# Table of distance to the site's neighbours, maximum gap near the Fermi level and change in volume per atom for point defects in crystals that contain tantalum

Each row of the table is one of 12 point defects in crystals that contain tantalum, with its distance to the site's neighbours, maximum gap near the Fermi level and change in volume per atom as obtained from r2SCAN+rVV10 calculations in the unnamed code.

\begin{tabular}{lrrrrr}
\hline
crystal & crystal structure & defect & mean distance to neighbours (Å) & max. gap near the Fermi level (eV) & change in volume (\%) \\
\hline
SrTaNO2 & C2/m & La-doped, cell of 40 atoms & 2.8107 & 1.7 & -0.16 \\
K3TaO8 & I-42m & Sr-doped, cell of 24 atoms & 2.5143 & 2.1 & -0.77 \\
ScTaPb2O6 & Pmm2 & Bi-doped, cell of 40 atoms & 2.5013 & 2.8 & -0.23 \\
YTaO4 & C2/c & Zr-doped, cell of 24 atoms & 2.2389 & 3.8 & -2.43 \\
TaNO & C2/m & Bi-doped, cell of 48 atoms & 2.1862 & 1.7 & 1.30 \\
LiTaO3 & R3c & Pb-doped, cell of 40 atoms & 2.1311 & 3.1 & 1.65 \\
ScTaO4 & P2/c & Hf-doped, cell of 24 atoms & 2.0865 & 4.6 & 0.83 \\
Ta2NiO6 & P4\_2/mnm & Cu-doped, cell of 36 atoms & 2.0852 & 0.9 & 0.23 \\
TaInO4 & P2/c & Ge-doped, cell of 24 atoms & 2.0821 & 2.5 & -1.42 \\
Y3TaO7 & Cmcm & Hf-doped, cell of 44 atoms & 2.0628 & 4.2 & 0.40 \\
Ta3N5 & Cmcm & V-doped, cell of 48 atoms & 2.0534 & 1.3 & -0.76 \\
Ta2O5 & Pmmn & 6.25\% Cr & 1.8791 & 1.1 & -1.01 \\
\hline
\end{tabular}

The values in the table do not show any clear tendency linking the maximum gap near the Fermi level with the distance to the site's neighbours. If only the 3 crystals that contain nitrogen are considered, the mean maximum gap near the Fermi level is 1.6 eV. The remaining crystals give a mean of 2.8 eV. At 4.6 eV, the maximum gap near the Fermi level of Hf-doped ScTaO4 is the largest in this set, while Cu-doped Ta2NiO6 has the smallest maximum gap near the Fermi level, 0.9 eV.